Below are 7 gold-doped crystals with their distance to the site's neighbours and change in volume per atom. All values were calculated with GFN1-xTB using tblite.

| crystal | crystal structure | defect | mean distance to neighbours (Å) | change in volume (%) |
|---|---|---|---|---|
| Ti | hcp | Au-doped, cell of 36 atoms | 2.9175 | -1.32 |
| InP | zinc blende | Au-doped, cell of 32 atoms | 2.5347 | -0.90 |
| InAs | zinc blende | Au-doped, cell of 32 atoms | 2.5878 | -0.90 |
| Pd | fcc | Au-doped, cell of 27 atoms | 2.8472 | 0.81 |
| Ru | fcc | Au-doped, cell of 27 atoms | 2.7684 | 0.87 |
| Rh | fcc | Au-doped, cell of 27 atoms | 2.7452 | 1.02 |
| CoSi | P2_13 | Au-doped, cell of 32 atoms | 2.6869 | 2.89 |

In this table, distance to the site's neighbours and change in volume per atom show no clear relation. Of all entries, Au-doped CoSi has the largest change in volume per atom, at 2.89 %, and Au-doped Ti the smallest, at -1.32 %.